## Calculated change in volume per atom and distance to the site's neighbours for point defects in crystals that contain selenium

For 10 point defects in crystals that contain selenium, the change in volume per atom and distance to the site's neighbours were calculated with PBE+D3(BJ), using VASP 6.6.1, and are listed in the table.

\begin{tabular}{lrrrr}
\hline
crystal & crystal structure & defect & change in volume (\%) & mean distance to neighbours (Å) \\
\hline
PtSeS & P2\_1/m & 12.5\% P & -2.0 & 2.398 \\
BiSe & P-3m1 & 16.7\% S & -1.5 & 2.982 \\
W4SeS7 & Cm & 14.3\% P & -1.1 & 2.425 \\
Al2SeS & P-6m2 & Pb-doped, cell of 32 atoms & -0.3 & 2.924 \\
Mo4Te3Se2S3 & P3m1 & 16.7\% Sb & 0.0 & 2.711 \\
TaMoSe3S & P3m1 & 16.7\% Cl, +1\% biaxial strain in the (0001) plane & 0.1 & 2.546 \\
ReMoSeS3 & P3m1 & Sb-doped, −3\% biaxial strain in the (0001) plane, cell of 24 atoms & 0.3 & 2.813 \\
VMoSe2S2 & P-6m2 & 12.5\% Cl & 0.8 & 2.443 \\
HfSe2 & CdI2 type & 12.5\% Br, −0.75\% biaxial strain in the (0001) plane & 1.0 & 2.771 \\
W4Se3S5 & Cm & 25\% Sb & 6.8 & 2.679 \\
\hline
\end{tabular}

In this table, the change in volume per atom and the distance to the site's neighbours show no clear relation to each other. At 6.8 %, the change in volume per atom of W4Se3S5 with 25% Sb is the largest in the set. At the other end is PtSeS with 12.5% P, with -2.0 %.